**Density and mean nearest-neighbour distance for a set of crystals that contain tungsten**

Values of density and mean nearest-neighbour distance for 18 crystals that contain tungsten are given below. They were calculated with GPAW 26.7.0 at the PW91 level. Mean atomic mass comes from the chemical formula, not from the calculations.

```
crystal   structure  density (g/cm³)  mean nearest-neighbour distance (Å)  mean atomic mass (u)
TiAl6W       P4/mmm            5.285                               2.7023                 49.20
WMoO6          P4mm            5.421                               1.8097                 46.97
Li2ZrWO6         R3            5.790                               1.9619                 38.49
WO3          P4/nmm            6.755                               1.8271                 57.96
Mn2AlW      Heusler           10.377                               2.5543                 80.17
NbW2C3         P3m1           10.479                               2.0130                 82.77
AlNi2W      Heusler           10.547                               2.5602                 82.05
NbW2C3        P-6m2           11.047                               2.1023                 82.77
NbW2C3     P6_3/mmc           11.048                               2.1024                 82.77
WN2        P6_3/mmc           12.162                               1.6369                 70.62
NbWMo          P3m1           12.479                               2.7698                124.23
NbW       CsCl type           13.566                               2.8022                138.37
InW       CsCl type           13.638                               2.8692                149.33
WMo            Cmmm           14.554                               2.7468                139.90
WMo       CsCl type           14.578                               2.7457                139.90
TaWC2        P4/mmm           14.889                               2.2106                 97.20
WN          WC type           15.911                               2.2005                 98.92
InW3          Fm-3m           16.177                               2.8110                166.58
```

InW and WN2 mark the two ends of the mean nearest-neighbour distance range. The value is 2.8692 Å for InW and 1.6369 Å for WN2. Where the mean atomic mass is higher, the mean nearest-neighbour distance is mostly larger too. Compare NbW2C3 (P3m1) with TiAl6W. The mean atomic mass is 82.77 u for NbW2C3 (P3m1) and 49.20 u for TiAl6W. The mean nearest-neighbour distance is 2.0130 Å for NbW2C3 (P3m1) and 2.7023 Å for TiAl6W, so NbW2C3 (P3m1) has the smaller mean nearest-neighbour distance despite its higher mean atomic mass. With 82.77 u and 82.05 u, the mean atomic masses of NbW2C3 (P3m1) and AlNi2W nearly match. Their mean nearest-neighbour distances, 2.0130 Å and 2.5602 Å, do not.